## Computed distance to the site's neighbours and density of states near the Fermi level across point defects in crystals that contain lanthanum

The table below lists the distance to the site's neighbours and density of states near the Fermi level of 10 point defects in crystals that contain lanthanum, all calculated with PBE in VASP.

<table>
<tr><th>crystal</th><th>crystal structure</th><th>defect</th><th>mean distance to neighbours (Å)</th><th>DOS within 0.4 eV of the Fermi level (states/eV per atom)</th></tr>
<tr><td>LaB12</td><td>Fm-3m</td><td>2.08% N</td><td>1.7556</td><td>0.10</td></tr>
<tr><td>La2H5</td><td>I4_1/amd</td><td>10% F</td><td>2.6567</td><td>0.18</td></tr>
<tr><td>LaZn2</td><td>cubic Laves</td><td>6.25% Al</td><td>2.8377</td><td>0.62</td></tr>
<tr><td>Li4La2InTl</td><td>R-3m</td><td>Si-doped, cell of 32 atoms</td><td>3.0212</td><td>0.35</td></tr>
<tr><td>LaB5C</td><td>P4mm</td><td>Si-doped, cell of 28 atoms</td><td>1.9341</td><td>0.24</td></tr>
<tr><td>LaTe3</td><td>–</td><td>P-doped, sheet, cell of 32 atoms</td><td>3.1333</td><td>0.33</td></tr>
<tr><td>LaSi</td><td>Cmcm</td><td>6.25% Zr</td><td>3.3825</td><td>0.70</td></tr>
<tr><td>LaAu2Si2</td><td>I4/mmm</td><td>Pt-doped, cell of 25 atoms</td><td>2.4968</td><td>0.31</td></tr>
<tr><td>LaC2</td><td>I4/mmm</td><td>Y-doped, cell of 24 atoms</td><td>2.7253</td><td>0.33</td></tr>
<tr><td>LaIr2</td><td>cubic Laves</td><td>25% Cu</td><td>2.6628</td><td>0.73</td></tr>
</table>

If you plot the density of states near the Fermi level against the distance to the site's neighbours, most points follow a rising trend, so a larger distance to the site's neighbours usually means a higher density of states near the Fermi level. You can see an exception in P-doped LaTe3 and LaIr2 with 25% Cu: P-doped LaTe3 has the larger distance to the site's neighbours of the two, 3.1333 Å compared with 2.6628 Å, and still its density of states near the Fermi level (0.33 states/eV per atom) is lower than that of LaIr2 with 25% Cu (0.73 states/eV per atom). Compare La2H5 with 10% F and LaIr2 with 25% Cu: their distance to the site's neighbours is almost the same (2.6567 Å and 2.6628 Å), but their density of states near the Fermi level clearly differs, 0.18 states/eV per atom against 0.73 states/eV per atom.